Table of lattice parameter a and lattice parameter b for crystals of space group I2_12_12_1 that contain germanium

The table lists the lattice parameter a and lattice parameter b of 16 crystals of space group I2_12_12_1 that contain germanium, calculated with PBEsol in GPAW.

| crystal | a (Å) | b (Å) |
|---|---|---|
| GeSn | 6.106 | 6.11 |
| ZnGeSeC | 4.919 | 5.10 |
| MgGeSbAs | 6.099 | 6.26 |
| Si2GeC | 4.989 | 5.06 |
| SiGe | 5.556 | 5.56 |
| MgGeAsP | 5.818 | 5.91 |
| GeSn2Pb | 6.407 | 6.41 |
| ZnGeAsP | 5.517 | 5.56 |
| SiGeSn2 | 6.037 | 6.04 |
| GeSeS | 5.576 | 5.77 |
| SiGeSnN4 | 6.812 | 6.94 |
| HfSiGeN4 | 6.002 | 7.00 |
| GeSn2C | 5.556 | 5.71 |
| BeGeTeC | 4.908 | 4.97 |
| ZnGeSbP | 5.694 | 5.77 |
| BeGeAsP | 5.273 | 5.29 |

The lattice parameter a ranges from 4.908 Å for BeGeTeC to 6.812 Å for SiGeSnN4. In general, the lattice parameter b is larger where the lattice parameter a is larger.

An exception appears when GeSn is compared with HfSiGeN4. With a lattice parameter a of 6.106 Å against 6.002 Å, GeSn has the larger lattice parameter a, while its lattice parameter b (6.11 Å) is smaller than that of HfSiGeN4 (7.00 Å). Averaged over the 4 crystals that contain carbon, the lattice parameter a is 5.093 Å. The remaining crystals average 5.908 Å.